I calculated the minimum direct gaps for 7 crystals that contain hafnium with PBE, using CP2K 2026.2, and list the results below. The geometries come from a prior relaxation with PBE+D3(BJ). I did not calculate the mean atomic mass. It follows from the chemical formula.

| crystal | mean atomic mass (u) | minimum direct gap (eV) |
|---|---|---|
| HfPtSe2S2 (P3m1) | 99 | 0.9 |
| HfNCl (R-3m) | 76 | 2.6 |
| ZrHfSe2S2 (P3m1) | 82 | 1.2 |
| HfCl4 (P2/c) | 64 | 3.9 |
| HfS2 (P6_3mc) | 81 | 1.9 |
| ZrHf3Se7S (Cm) | 101 | 0.3 |
| ZrHfS4 (P2/m) | 66 | 0.9 |

The minimum direct gap ranges from 0.3 eV for ZrHf3Se7S to 3.9 eV for HfCl4. I see a general tendency for the mean atomic mass to decrease as the minimum direct gap increases. HfS2 goes against this. Its minimum direct gap is larger than that of ZrHfS4 (1.9 eV against 0.9 eV), yet its mean atomic mass is higher (81 u against 66 u). Among the 3 entries that contain selenium, the minimum direct gap averages 0.8 eV. The remaining crystals average 2.3 eV.